# Properties of crystals that contain nickel: density and mean nearest-neighbour distance

For each of 16 crystals that contain nickel, the table records the density and mean nearest-neighbour distance as calculated with PET-OMAD-S in UPET.

| crystal | density (g/cm³) | mean nearest-neighbour distance (Å) |
|---|---|---|
| LuY3Ni4Sb4 (P-43m) | 7.90 | 2.699 |
| NiS (P4_2/mmc) | 4.99 | 2.165 |
| TaNb3Ni8 (P3m1) | 10.27 | 2.474 |
| Co2NiSi6 (I4/mmm) | 5.06 | 2.293 |
| Ni3Ge (Cu3Au type) | 9.45 | 2.491 |
| NiMo3 (Cu3Au type) | 10.26 | 2.707 |
| NiS (NiAs type) | 5.91 | 2.340 |
| NiIrRu2Si8 (R3m) | 6.50 | 2.394 |
| Ga3Ni5 (Cmmm) | 9.12 | 2.439 |
| NiPt2Ru (P4/mmm) | 16.90 | 2.668 |
| VGaNi2 (Heusler) | 8.44 | 2.478 |
| HfTi3Ni4Sn4 (P-43m) | 8.27 | 2.552 |
| Al3NiPtRh (P4mm) | 9.27 | 2.544 |
| TlNi2S2 (I4/mmm) | 7.41 | 2.425 |
| NiSi (P2_13) | 6.45 | 2.344 |
| Hf3TiNi4Sn4 (P-43m) | 9.93 | 2.588 |

The density is highest for NiPt2Ru and lowest for NiS (P4_2/mmc), the two values being 16.90 g/cm³ and 4.99 g/cm³. There is a general tendency for the density to be higher in crystals with a larger mean nearest-neighbour distance. The tendency does not hold for LuY3Ni4Sb4 and TaNb3Ni8. With a mean nearest-neighbour distance of 2.699 Å, LuY3Ni4Sb4 exceeds TaNb3Ni8 (2.474 Å), while its density of 7.90 g/cm³ is lower than the 10.27 g/cm³ of TaNb3Ni8. The 3 crystals that contain silicon have a mean density of 6.00 g/cm³, against 9.09 g/cm³ for the others.